### Calculated density of states near the Fermi level and defect formation energy for point defects in crystals that contain silicon

The following table covers 15 point defects in crystals that contain silicon and gives their density of states near the Fermi level and defect formation energy as calculated with PBEsol in Quantum ESPRESSO 7.5.

```
crystal     crystal structure                                                             defect  DOS within 0.4 eV of the Fermi level (states/eV per atom)  defect formation energy (eV)
WMoSi4                   Cmmm                                       Mo vacancy, cell of 35 atoms                                                        0.1                         3.761
BaPtSi3                  I4mm                                       Ba vacancy, cell of 24 atoms                                                        0.4                         3.655
Si8GeC7                    Cm                          C vacancy (site 1 of 7), cell of 31 atoms                                                        0.1                         2.594
Mo3Si                   Pm-3n                                       Mo vacancy, cell of 31 atoms                                                        0.5                         2.479
Ti2NiPtSi2             Pmn2_1  Ni-on-Si antisite (next to 1 Ni, 3 Pt and 5 Ti), cell of 24 atoms                                                        0.7                         2.243
WSiGe                    I4mm                                       Si vacancy, cell of 26 atoms                                                        0.4                         2.065
PdPtSi                  I-4m2                                Si-on-Pd antisite, cell of 24 atoms                                                        0.4                         1.879
CoRuSi2                  P2_1                                       Co vacancy, cell of 31 atoms                                                        0.5                         1.177
Si5C                    I-4m2                                  Cu interstitial, cell of 31 atoms                                                        0.2                         0.628
BaMg4Si3               P4/mmm                                   H interstitial, cell of 33 atoms                                                        0.2                         0.522
CoSi2                fluorite                                Co-on-Si antisite, cell of 24 atoms                                                        0.4                         0.401
Si4GeC3                  Pmm2                                       Ge vacancy, cell of 31 atoms                                                        0.1                         0.384
Si3Sn2                    R3m                         Si vacancy (site 1 of 6), cell of 29 atoms                                                        0.2                        -0.665
NiSi                    P2_13                                       Si vacancy, cell of 31 atoms                                                        0.3                        -1.267
V2Co3Si4                P-3m1                                  Si interstitial, cell of 37 atoms                                                        0.5                        -2.051
```

In this set the defect formation energy does not follow the density of states near the Fermi level in any clear way. For the 3 crystals that contain platinum, the defect formation energy averages 2.592 eV. The rest average 0.836 eV. The defect formation energy ranges from -2.051 eV for the Si interstitial in V2Co3Si4 up to 3.761 eV for the Mo vacancy in WMoSi4.

Each defect is neutral, and its energy counts atoms as exchanged with the pure elements.